## Formation energy, Young's modulus and transverse speed of sound across crystals of space group P3m1

Each row is one of 10 crystals of space group P3m1, with its formation energy, Young's modulus and transverse speed of sound as calculated with PET-OMAD-S in UPET 0.3.1.

```
crystal	formation energy (eV/atom)	Young's modulus (GPa)	transverse speed of sound (km/s)
Mg3ZnSe4	-1.0679	39.60	1.97
ZnCd2HgSe2S2	-0.5206	47.30	1.72
Pd4Te5Se3	-0.3317	64.36	1.71
Zn3HgSe2S2	-0.5741	66.56	2.06
Ga2InP3	-0.3063	93.87	2.89
YAlGaN3	-0.9737	192.87	3.49
Al3Ga2BN6	-0.9945	197.02	4.12
AlGa5N6	-0.7557	262.52	4.28
MgMoN2	-0.6649	289.74	4.24
Zr2TaC2N	-1.1792	376.08	4.01
```

Nothing in the table has a transverse speed of sound above that of AlGa5N6, 4.28 km/s, or below that of Pd4Te5Se3, 1.71 km/s. There's a trend here: go to a higher Young's modulus and the transverse speed of sound tends to be higher too.

Not every pair fits. With 64.36 GPa, Pd4Te5Se3 has a higher Young's modulus than Mg3ZnSe4 (39.60 GPa), and still its transverse speed of sound of 1.71 km/s is lower than that of Mg3ZnSe4, 1.97 km/s. A further pair goes against the trend. Comparing Zr2TaC2N with AlGa5N6, the Young's modulus is 376.08 GPa against 262.52 GPa, so Zr2TaC2N has the higher Young's modulus, while its transverse speed of sound comes out lower: 4.01 km/s against 4.28 km/s. The 4 crystals that contain selenium have a mean transverse speed of sound of 1.86 km/s, and the rest a mean of 3.84 km/s.